This table lists 8 carbon vacancies with their density of states near the Fermi level and defect formation energy. All values were calculated with PBE in VASP 6.6.1.

```
crystal	crystal structure	defect	DOS within 0.4 eV of the Fermi level (states/eV per atom)	defect formation energy (eV)
ZrHfC2	P4/mmm	C vacancy (next to 4 Hf and 2 Zr), cell of 31 atoms	0.21	1.28
ScNbC2	R-3m	C vacancy, −0.5% biaxial strain in the (0001) plane, cell of 27 atoms	0.24	0.41
TiTaC2	P4/mmm	C vacancy (next to 2 Ta and 4 Ti), cell of 31 atoms	0.29	0.66
HfTa3WC5	R3m	C vacancy (site 1 of 5), cell of 29 atoms	0.34	0.85
NbC	rock salt	C vacancy, cell of 31 atoms	0.38	-1.05
NbSiC2	R3m	C vacancy (3-fold site), cell of 27 atoms	0.40	1.45
Ti2AlC	P6_3/mmc	C vacancy, cell of 31 atoms	0.51	2.97
La2C3	I-43d	C vacancy, cell of 39 atoms	0.56	0.51
```

No clear connection between defect formation energy and density of states near the Fermi level can be seen in these data. Averaged over the 3 crystals that contain niobium, the defect formation energy is 0.27 eV, against 1.25 eV for the rest. At the top end of the defect formation energy range stands the C vacancy in Ti2AlC with 2.97 eV. The bottom end is the C vacancy in NbC with -1.05 eV. All defects are taken as neutral. Their energies refer to exchange of atoms with the pure elements.